Table of formation energy, maximum zone-centre phonon frequency without LO shift and mean nearest-neighbour distance: crystals that contain hafnium

Values: formation energy, maximum zone-centre phonon frequency without LO shift and mean nearest-neighbour distance of 15 crystals that contain hafnium, obtained from PBE calculations run in the unnamed plane-wave code. The mean atomic mass is not a calculated result but follows from the formula.

| crystal | structure | formation energy (eV/atom) | mean atomic mass (u) | max. phonon at Γ, no LO shift (cm⁻¹) | mean nearest-neighbour distance (Å) |
|---|---|---|---|---|---|
| HfSe2O6 | P2_1/c | -1.6831 | 48.0 | 889 | 1.7567 |
| HfTi2Sn3O9 | P4mm | -2.3222 | 51.6 | 878 | 2.0052 |
| HfGeO4 | P-4m2 | -2.2744 | 52.5 | 699 | 1.9554 |
| ZrHfSn2O8 | Pmmm | -2.5063 | 52.9 | 751 | 2.0991 |
| Ba2HfTiO6 | P4mm | -3.2122 | 59.7 | 731 | 2.1514 |
| HfTi2MoSi4 | Pmmm | -0.3840 | 60.3 | 368 | 2.5946 |
| Sr2HfTaO6 | P4/mmm | -3.0505 | 63.1 | 757 | 2.2056 |
| HfCd2O4 | Pbam | -2.0208 | 66.8 | 632 | 2.1466 |
| HfBeSi | P6_3/mmc | -0.6495 | 71.9 | 675 | 2.3557 |
| SrHf2PbO6 | I-42m | -2.9103 | 74.8 | 784 | 2.2064 |
| ZrHfSi2 | P2_1/m | -0.8802 | 81.5 | 392 | 2.6009 |
| Zr2HfTiSe8 | P-4m2 | -0.9754 | 86.7 | 230 | 2.6645 |
| HfTiNi2Sn2 | Pmn2_1 | -0.5720 | 96.9 | 257 | 2.5770 |
| ZrHf | WC type | -0.0010 | 134.9 | 125 | 3.1654 |
| Hf3Ge2 | P6_3/mmc | -0.0975 | 136.1 | 237 | 2.6418 |

The highest formation energy belongs to ZrHf (-0.0010 eV/atom), the lowest to Ba2HfTiO6 (-3.2122 eV/atom). Crystals with a higher formation energy mostly have a lower maximum zone-centre phonon frequency without LO shift.

HfSe2O6 goes against this: its formation energy is higher than that of Ba2HfTiO6 (-1.6831 eV/atom against -3.2122 eV/atom), yet its maximum zone-centre phonon frequency without LO shift is higher (889 cm⁻¹ against 731 cm⁻¹). The 8 crystals that contain oxygen have a mean formation energy of -2.4975 eV/atom, the others one of -0.5085 eV/atom.